Survey of shear modulus, elastic constant C33 and Debye temperature across crystals that contain vanadium

We consider 19 crystals that contain vanadium. Their shear modulus, elastic constant C33 and Debye temperature were computed in SevenNet 0.13.0 at the SevenNet-0 level and are listed below. A caution is in order. Calculations like these do not establish that each crystal can be made, and some exist only on paper.

| crystal | structure | shear modulus (GPa) | C33 (GPa) | elastic Debye temperature (K) |
|---|---|---|---|---|
| Ti2VCN2 | P-3m1 | 100.8 | 411.74 | 681.03 |
| ZrTiVN3 | I4mm | 94.5 | 363.90 | 598.43 |
| VMo7N8 | P3m1 | 128.5 | 672.02 | 598.38 |
| Zr2Ti2VN5 | R-3m | 95.3 | 327.83 | 592.37 |
| VSiC2 | P3m1 | 55.0 | 324.08 | 564.91 |
| VWN2 | P-3m1 | 136.4 | 697.93 | 543.79 |
| ZrHfVO6 | P3m1 | 80.9 | 277.76 | 506.98 |
| HfVO4 | R-3m | 82.4 | 350.26 | 495.38 |
| Hf2Ti2VN5 | R3m | 84.0 | 354.44 | 464.42 |
| ZrNbV2N4 | P4/mmm | 54.1 | 683.48 | 436.29 |
| VMnFe4 | P6_3mc | 61.3 | 263.67 | 412.54 |
| TaNbV2O10 | P4 | 40.5 | 112.12 | 412.27 |
| YV2InO8 | I-4 | 36.9 | 167.95 | 397.94 |
| TaVC | P3m1 | 78.0 | 327.93 | 388.35 |
| TaNbVN3 | P-6 | 55.3 | 500.44 | 370.64 |
| V2Co | I4/mcm | 43.8 | 305.42 | 361.17 |
| Li2NbVO6 | R3 | 18.6 | 167.11 | 331.06 |
| Lu2NbVO8 | I-4 | 35.4 | 206.19 | 326.05 |
| V2Mo | P6_3/mmc | 25.9 | 258.66 | 256.31 |

A trend is visible. Crystals with a higher shear modulus mostly show a higher elastic constant C33. Not every pair follows this. Zr2Ti2VN5 has a shear modulus of 95.3 GPa, and ZrNbV2N4 one of 54.1 GPa. The elastic constant C33 of Zr2Ti2VN5 is lower, however, at 327.83 GPa compared with 683.48 GPa. A similar shear modulus does not imply a similar elastic constant C33. For VSiC2 the values are 55.0 GPa and 324.08 GPa. For ZrNbV2N4 they are 54.1 GPa and 683.48 GPa. The mean elastic constant C33 is 501.47 GPa among the 8 crystals that contain nitrogen. It is 251.01 GPa among all other entries.